## Computed values of change in volume per atom and distance to the site's neighbours for point defects in crystals that contain indium

The 8 point defects in crystals that contain indium in the table below are compared by their change in volume per atom and distance to the site's neighbours, which were computed with VASP 6.6.1 at the r2SCAN level.

```
crystal	crystal structure	defect	change in volume (%)	mean distance to neighbours (Å)
Ga2In6As7P	Pm	Te-doped, cell of 32 atoms	2.6	2.888
In4Sb3As	P-43m	12.5% Sn	1.6	2.837
AlIn5As2P4	P3m1	Sn-doped, cell of 48 atoms	0.9	2.728
AlInCu2O4	P2/m	Cl-doped, cell of 32 atoms	3.2	2.573
YInN2	P-3m1	16.7% O	1.2	2.462
Al2InN3	P3m1	Hg-doped, cell of 48 atoms	0.1	2.216
In6As5N	P31m	Sn-doped, cell of 36 atoms	0.4	2.167
InCuO2	R-3m	Co-doped, cell of 28 atoms	0.2	1.819
```

Crystals with a larger change in volume per atom tend to have a larger distance to the site's neighbours as well, although this is a general tendency and not a strict rule. One exception can be seen when comparing Cl-doped AlInCu2O4 with In4Sb3As with 12.5% Sn. Although Cl-doped AlInCu2O4 has the larger change in volume per atom (3.2 % against 1.6 %), its distance to the site's neighbours of 2.573 Å is smaller than that of In4Sb3As with 12.5% Sn, which is 2.837 Å. The 3 crystals that contain nitrogen have a mean change in volume per atom of 0.6 %, compared with 1.7 % for the rest.